Computed shear modulus, longitudinal speed of sound and elastic constant C11 for crystals of two elements

Below are shear modulus, longitudinal speed of sound and elastic constant C11 of 8 crystals of two elements, calculated with MACE-MPA-0 using MACE 0.3.16.

```
crystal              shear modulus (GPa)  longitudinal speed of sound (km/s)  C11 (GPa)
Th2Pd (I4/mcm)                     25.83                               3.115      114.3
La2P (I4/mmm)                      34.84                               4.154      100.0
Nb3In (Pm-3n)                      53.81                               4.647      180.9
AgRh3 (P4/mmm)                     75.44                               4.849      333.6
MoSb (CsCl type)                   83.19                               5.305      312.7
SiO2 (P3_221)                      42.43                               6.076       86.2
TiMo2 (cubic Laves)                72.16                               6.176      278.4
NbC (rock salt)                   176.40                               8.639      663.5
```

Where the elastic constant C11 is higher, the shear modulus is mostly higher as well. One exception is Th2Pd. Its elastic constant C11 is higher than that of SiO2 (114.3 GPa vs 86.2 GPa), but its shear modulus is lower (25.83 GPa vs 42.43 GPa). NbC tops the table in elastic constant C11 with 663.5 GPa, while SiO2 sits at the bottom with 86.2 GPa.